### Calculated ionisation energy, in-plane Young's modulus, minimum direct gap and electron affinity for single layers

For 7 single layers, I calculated the ionisation energy, in-plane Young's modulus, minimum direct gap and electron affinity with revPBE+D3(BJ) in CP2K, and the results are in the table below.

| crystal | ionisation energy (eV) | in-plane Young's modulus (N/m) | minimum direct gap (eV) | electron affinity (eV) |
|---|---|---|---|---|
| BSb | 4.53 | 90.51 | 0.36 | 4.2 |
| BAs | 4.88 | 118.73 | 0.78 | 4.1 |
| InTe | 4.99 | 17.40 | 1.76 | 3.7 |
| BP | 5.13 | 140.08 | 0.92 | 4.2 |
| Bi2Te3 | 5.28 | 56.36 | 1.28 | 4.2 |
| InSe | 5.37 | 22.64 | 2.04 | 3.5 |
| BN | 5.73 | 277.99 | 4.69 | 1.0 |

Crystals with a larger minimum direct gap mostly have a higher ionisation energy as well, though not in every case. Against this, InTe has a larger minimum direct gap than BP (1.76 eV against 0.92 eV), while its ionisation energy is lower: 4.99 eV against 5.13 eV.